**Calculated volume per atom and lattice parameter c of crystals of space group I-4 that contain selenium**

For 10 crystals of space group I-4 that contain selenium, the table reports volume per atom and lattice parameter c as obtained from calculations with SevenNet-0. These calculations were carried out in SevenNet. The mean atomic mass is included for reference. It is obtained from the formula rather than computed.

| crystal | volume per atom (Å³) | c (Å) | mean atomic mass (u) |
|---|---|---|---|
| TlCu2BSe4 | 21.71 | 11.305 | 82 |
| Ga4Ge2SeS | 23.67 | 11.375 | 67 |
| Cu2ZnSnSe4 | 23.92 | 11.522 | 78 |
| Ga2CuAgSe4 | 24.18 | 11.333 | 78 |
| ZnAl2Se4 | 24.98 | 10.990 | 62 |
| ZnAlGaSe4 | 25.02 | 11.045 | 68 |
| MgAlGaSe4 | 26.13 | 11.001 | 62 |
| MgGa2Se4 | 26.21 | 11.031 | 69 |
| Al2CdSe4 | 26.85 | 10.921 | 69 |
| AlGaCdSe4 | 26.91 | 11.022 | 75 |

In most cases, a larger volume per atom goes with a smaller lattice parameter c. The trend does not hold for MgGa2Se4 relative to ZnAl2Se4. The volume per atom is larger for MgGa2Se4 (26.21 Å³) than for ZnAl2Se4 (24.98 Å³). The lattice parameter c of MgGa2Se4 (11.031 Å) is nonetheless larger than that of ZnAl2Se4 (10.990 Å). A further exception is Cu2ZnSnSe4, which has a larger volume per atom than TlCu2BSe4 (23.92 Å³ against 21.71 Å³). Its lattice parameter c, however, is larger, at 11.522 Å against 11.305 Å. A mean lattice parameter c of 11.387 Å is found for the 3 crystals that contain copper. The other crystals give a mean of 11.055 Å. Of the crystals listed, Cu2ZnSnSe4 has the largest lattice parameter c, at 11.522 Å. The smallest lattice parameter c belongs to Al2CdSe4, at 10.921 Å.